A table of elastic constant C11 and shear modulus for crystals that contain manganese

We calculated the elastic constant C11 and shear modulus of 16 crystals that contain manganese with MACE-MPA-0 in MACE, and the results are listed below.

| crystal | C11 (GPa) | shear modulus (GPa) |
|---|---|---|
| Mn2Co2SiGe (P-6m2) | 328.3 | 70.8 |
| Nb2MnFe (P4/mmm) | 326.8 | 70.2 |
| Mn3GaFe3Si (R3m) | 301.7 | 74.1 |
| MnAlCoSi (F-43m) | 279.8 | 95.8 |
| Mn6ZnAlC2 (P4/mmm) | 278.9 | 89.0 |
| Mn6PtRuN2 (P4/mmm) | 260.5 | 104.1 |
| Mn6GePbC2 (P4/mmm) | 223.8 | 65.2 |
| MnZnO2 (I4_1/amd) | 213.4 | 58.0 |
| V2MnCoSb2 (R3m) | 205.2 | 39.6 |
| MnFeBi2O6 (R-3) | 183.7 | 45.6 |
| Mn3Co3Sb2As (P-62m) | 168.9 | 44.0 |
| MnCo3 (P4/mmm) | 164.0 | 47.1 |
| Mn3Fe3Sn2 (P-6m2) | 149.7 | 43.8 |
| MnNi2Sb (Heusler) | 140.6 | 27.0 |
| MnCuAg2 (P4/mmm) | 127.1 | 29.9 |
| Mg2Mn4SeS5 (P3m1) | 69.8 | 14.7 |

Of all the crystals in the table, Mn6PtRuN2 has the highest shear modulus at 104.1 GPa, while Mg2Mn4SeS5 has the lowest shear modulus at 14.7 GPa. The shear modulus and the elastic constant C11 mostly go up together in this table: a higher shear modulus usually comes with a higher elastic constant C11.

Not all crystals follow this pattern. The shear modulus is higher for Mn6PtRuN2 (104.1 GPa) than for Mn2Co2SiGe (70.8 GPa), whereas the elastic constant C11 of Mn6PtRuN2 (260.5 GPa) is lower than that of Mn2Co2SiGe (328.3 GPa). On average, the shear modulus is 80.2 GPa for the 3 crystals that contain silicon and 52.2 GPa for the rest.